## Computed mean nearest-neighbour distance, Poisson's ratio and shear modulus, crystals that contain titanium

The data set covers 10 crystals that contain titanium. Their mean nearest-neighbour distance, Poisson's ratio and shear modulus are computed values, from SevenNet-l3i5 calculations run in SevenNet 0.13.0.

```
crystal     structure  mean nearest-neighbour distance (Å)  Poisson's ratio  shear modulus (GPa)
Ti3SiC4         P-43m                                 1.98           0.4064                 32.8
Hf2TiO6          C222                                 1.88           0.3988                 15.1
TiSiO4             P2                                 1.68           0.3621                 18.4
HfTi2Pb3O9       Pmm2                                 2.03           0.3086                 28.7
Hf3TiO8          Immm                                 2.03           0.3043                 95.5
ZrTi2NbSi8         Cm                                 2.52           0.2955                 71.9
TiSnPb2O6        P4mm                                 2.07           0.2912                 47.3
Hf2Ti6C5         R-3m                                 2.14           0.2822                 83.1
TiNbN2           Pmm2                                 2.19           0.2461                146.2
Hf2TiNb2C5        R3m                                 2.25           0.2331                168.5
```

Across the set, Poisson's ratio ranges from 0.2331 for Hf2TiNb2C5 to 0.4064 for Ti3SiC4. Crystals with a higher Poisson's ratio generally have a lower shear modulus, although the pattern is not without exceptions.

One counter-example is Ti3SiC4, whose Poisson's ratio of 0.4064 is higher than the 0.3621 of TiSiO4. Even so, its shear modulus is higher, at 32.8 GPa compared with 18.4 GPa. Hf3TiO8 and TiSnPb2O6 also run against the trend. At 0.3043, the Poisson's ratio of Hf3TiO8 is higher than that of TiSnPb2O6, which is 0.2912. Even so, Hf3TiO8 has the higher shear modulus: 95.5 GPa, compared with 47.3 GPa for TiSnPb2O6. HfTi2Pb3O9 (0.3086) and Hf3TiO8 (0.3043) are almost matched in Poisson's ratio, yet their shear modulus differs noticeably, at 28.7 GPa and 95.5 GPa respectively.

Not every crystal in this data set has necessarily been made. The calculations do not settle that question, and some entries are purely theoretical.